Calculated Poisson's ratio, transverse speed of sound, density and shear modulus of crystals that contain zinc

The table lists the Poisson's ratio, transverse speed of sound, density and shear modulus of 19 crystals that contain zinc. All values were calculated with PET-MAD-S 1.6 in UPET.

```
crystal,Poisson's ratio,transverse speed of sound (km/s),density (g/cm³),shear modulus (GPa)
Rb4ZnP2 (R-3m),0.319,1.519,2.9,6.71
La2MgZn (P4/mmm),0.321,1.641,5.3,14.23
Zn3Br4F2 (I4/mmm),0.335,1.851,4.2,14.46
LiZnPSe4 (I-4),0.266,1.974,4.0,15.54
SrCa3Zn2P4 (Amm2),0.324,2.408,2.9,16.62
ZnHg2Te2Se (Imm2),0.333,1.533,7.2,16.83
Zn3Cd4Te7 (Imm2),0.319,1.723,5.7,16.84
TiZnTl2S4 (C2/m),0.290,1.678,6.1,17.23
Zn3Hg5Se4S4 (Cm),0.357,1.602,6.8,17.36
ZnCdTe2 (P-4m2),0.309,1.808,5.7,18.53
Mg3ZnCd2Se3S3 (Cm),0.337,2.267,3.9,20.09
ZnHgSeS (P3m1),0.342,1.774,6.4,20.20
Zn3CdTeSeS2 (Cm),0.318,2.183,5.0,23.94
Mg2Zn4Se3S3 (P3m1),0.315,2.530,4.0,25.67
NaY2Zn8In (Pmm2),0.305,2.107,6.2,27.67
Zn6BeHgS8 (P3m1),0.312,2.643,4.5,31.63
ZnGeCS (Pmm2),0.256,3.571,4.9,62.00
Zn4SiGeSn2N8 (P1),0.276,3.781,6.1,87.40
MgZn3Si4N8 (P1),0.244,5.173,4.5,119.24
```

MgZn3Si4N8 has the highest shear modulus in the table, at 119.24 GPa. Rb4ZnP2 has the lowest shear modulus, at 6.71 GPa. Ordering the crystals by rising transverse speed of sound puts them roughly in order of rising shear modulus too. SrCa3Zn2P4 and ZnHgSeS are an exception. SrCa3Zn2P4 has a higher transverse speed of sound than ZnHgSeS (2.408 km/s and 1.774 km/s), but a lower shear modulus (16.62 GPa and 20.20 GPa).